This table lists density of states near the Fermi level, maximum atomic spin moment, distance to the site's neighbours and change in volume per atom for 6 point defects in crystals that contain phosphorus, all calculated with r2SCAN in the unnamed plane-wave code.

| crystal | crystal structure | defect | DOS within 0.4 eV of the Fermi level (states/eV per atom) | max. spin moment of an atom (μB) | mean distance to neighbours (Å) | change in volume (%) |
|---|---|---|---|---|---|---|
| MoP | WC type | Fe-doped, cell of 36 atoms | 0.387 | 2.3 | 2.4173 | −0.5 |
| NiMoP2 | P6_3/mmc | Mn-doped, cell of 32 atoms | 0.320 | 2.6 | 2.4943 | −0.3 |
| MnPt5P | P4/mmm | Au-doped, cell of 28 atoms | 0.357 | 4.3 | 2.5795 | 0.7 |
| InP | rock salt | 25% Fe | 0.493 | 3.2 | 2.7270 | −3.8 |
| HgPt5P | P4/mmm | Fe-doped, cell of 28 atoms | 0.406 | 3.4 | 2.8465 | −0.4 |
| SrHfP2 | R-3m | Eu-doped, cell of 28 atoms | 0.252 | 6.7 | 2.9719 | −0.8 |

In most cases, a crystal with a larger distance to the site's neighbours also has a larger maximum atomic spin moment. InP with 25% Fe and Au-doped MnPt5P don't follow the trend. The distance to the site's neighbours of InP with 25% Fe is 2.7270 Å, that of Au-doped MnPt5P 2.5795 Å, yet InP with 25% Fe has the smaller maximum atomic spin moment: 3.2 μB against 4.3 μB.